Computed shear modulus and minimum optical phonon frequency of crystals of space group Imm2

Below are the shear modulus and minimum optical phonon frequency of 8 crystals of space group Imm2, all calculated with GFN1-xTB in tblite.

\begin{tabular}{lrr}
\hline
crystal & shear modulus (GPa) & min. optical phonon at Γ (cm⁻¹) \\
\hline
Si3Ge2Sn & 32 & 42.1 \\
SiGe9 & 34 & 55.5 \\
Al2Ga2InP5 & 35 & 55.9 \\
Al5As2P3 & 34 & 61.8 \\
Al5AsP4 & 36 & 74.9 \\
Al2GaAsP2 & 36 & 82.2 \\
Al3AsP2 & 35 & 88.2 \\
B3AsP2 & 133 & 201.3 \\
\hline
\end{tabular}

The highest shear modulus belongs to B3AsP2 (133 GPa), while Si3Ge2Sn has the lowest (32 GPa). Crystals with a higher shear modulus mostly have a higher minimum optical phonon frequency as well, though not in every case.

Against this, Al5AsP4 has a higher shear modulus than Al3AsP2 (36 GPa against 35 GPa), while its minimum optical phonon frequency is lower: 74.9 cm⁻¹ against 88.2 cm⁻¹. Taking the 5 crystals that contain aluminium, the mean shear modulus is 35 GPa, against 66 GPa for the rest.